## Substitution energy and density of states near the Fermi level of point defects in crystals that contain titanium

Listed below are the substitution energy and density of states near the Fermi level of 10 point defects in crystals that contain titanium, as calculated using PBEsol and the GPAW code.

```
crystal   crystal structure                      defect  substitution energy (eV)  DOS within 0.4 eV of the Fermi level (states/eV per atom)
ZrTiAs2               P-6m2   P-doped, cell of 32 atoms                      -0.3                                                      0.426
Ti3SiC2            P6_3/mmc  As-doped, cell of 48 atoms                      -0.2                                                      0.311
Ti5Si3C            P6_3/mcm   V-doped, cell of 36 atoms                       0.0                                                      0.531
TiAl3                  C2/m  Hf-doped, cell of 24 atoms                       0.2                                                      0.577
HfTi3Si8               C222  Ge-doped, cell of 24 atoms                       0.3                                                      0.342
TiNbAl10               P312  Zn-doped, cell of 36 atoms                       0.5                                                      0.630
HfTiGa4               I-4m2  In-doped, cell of 24 atoms                       0.6                                                      0.365
Ti3TaSi4               Pmmm  Sb-doped, cell of 32 atoms                       1.1                                                      0.595
Ti3Nb2N5               C2/m   C-doped, cell of 30 atoms                       1.5                                                      0.410
TiNbH4                 R-3m  Mo-doped, cell of 24 atoms                       1.5                                                      0.367
```

Although In-doped HfTiGa4 and Mo-doped TiNbH4 have nearly the same density of states near the Fermi level (0.365 states/eV per atom and 0.367 states/eV per atom), their substitution energy differs markedly (0.6 eV and 1.5 eV). A comparison of the density of states near the Fermi level with the substitution energy reveals no clear trend for the crystals listed. The 3 crystals that contain niobium have a mean substitution energy of 1.2 eV, compared with 0.2 eV for the remainder. Each defect is taken to be neutral, and the energies refer to atoms added or removed by exchange with the pure elements.